### Electron affinity and band gap of films with (010) faces

Tabulated are calculated electron affinity and band gap (PBE, CP2K) for 8 films with (010) faces. Structures were relaxed beforehand with PBEsol.

| crystal | crystal structure | film | electron affinity (eV) | band gap (eV) |
|---|---|---|---|---|
| BaSrI2F2(010) | P2_1/m | 4.6 Å | 1.85 | 4.5 |
| HfSnO4(010) | P2_1/c | 4.8 Å | 5.31 | 2.4 |
| TiO2(010) | P2_1/c | 7.3 Å | 3.80 | 1.9 |
| SnSiO4(010) | Cmmm | 12.9 Å | 5.66 | 1.6 |
| Ga2AsP(010) | Cm | 11.7 Å | 3.91 | 1.3 |
| GeSnO4(010) | – | 7 Å, O at the surface | 6.32 | 1.0 |
| MgZnO2(010) | C2/m | 7.5 Å | 4.01 | 0.8 |
| ZrGeO4(010) | Cmmm | 10.0 Å | 6.44 | 0.6 |

Electron affinity and band gap tend to move in opposite directions across the table. One departure: HfSnO4(010) exceeds Ga2AsP(010) in electron affinity (5.31 eV against 3.91 eV), while its band gap of 2.4 eV is larger than the 1.3 eV of Ga2AsP(010). A further exception is SnSiO4(010): its electron affinity is larger than that of MgZnO2(010) (5.66 eV vs. 4.01 eV), yet its band gap is larger (1.6 eV vs. 0.8 eV).